### Calculated change in volume per atom, substitution energy and distance to the site's neighbours for a set of nitrogen-doped crystals

Calculations with UPET at the PET-OMAD-S level supply the change in volume per atom, substitution energy and distance to the site's neighbours of the 10 nitrogen-doped crystals assembled in the table.

```
crystal  crystal structure                     defect  change in volume (%)  substitution energy (eV)  mean distance to neighbours (Å)
Si4GeC3              P-43m  N-doped, cell of 32 atoms                  -5.7                      -4.3                             1.91
SiC                    R3m  N-doped, cell of 40 atoms                  -0.5                      -1.4                             1.92
Cu3AsS4             Pmn2_1  N-doped, cell of 32 atoms                  -3.1                       1.7                             1.92
Si5Ge3               P-43m  N-doped, cell of 32 atoms                  -3.4                       1.3                             2.06
Si7C                  C2/m  N-doped, cell of 32 atoms                  -0.6                      -1.1                             2.08
W2C                  P-31m  N-doped, cell of 27 atoms                  -0.2                      -0.4                             2.11
Re2C              P6_3/mmc  N-doped, cell of 24 atoms                  -0.1                      -0.2                             2.15
NbWMoC3               P3m1  N-doped, cell of 24 atoms                  -0.5                      -1.8                             2.21
Ta2NbC3             I4/mmm  N-doped, cell of 30 atoms                  -0.2                      -1.2                             2.28
In2TeC                 R3m  N-doped, cell of 28 atoms                  -0.2                      -1.5                             2.29
```

At one end of the range of distances to the site's neighbours stands N-doped In2TeC with 2.29 Å, at the other N-doped Si4GeC3 with 1.91 Å. In most of these crystals a larger change in volume per atom is matched by a larger distance to the site's neighbours, although this holds as a tendency rather than a rule. One pair that goes against it is N-doped W2C and N-doped NbWMoC3. Although N-doped W2C has the larger change in volume per atom, -0.2 % compared with -0.5 %, its distance to the site's neighbours of 2.11 Å is smaller than the 2.21 Å of N-doped NbWMoC3. A similar exception appears for N-doped Re2C and N-doped Ta2NbC3. Here N-doped Re2C shows the larger change in volume per atom (-0.1 % versus -0.2 %), and yet the distance to the site's neighbours of N-doped Re2C, 2.15 Å, is smaller than the 2.28 Å obtained for N-doped Ta2NbC3.

The defect energies are for neutral defects, with atoms exchanged with the pure elements.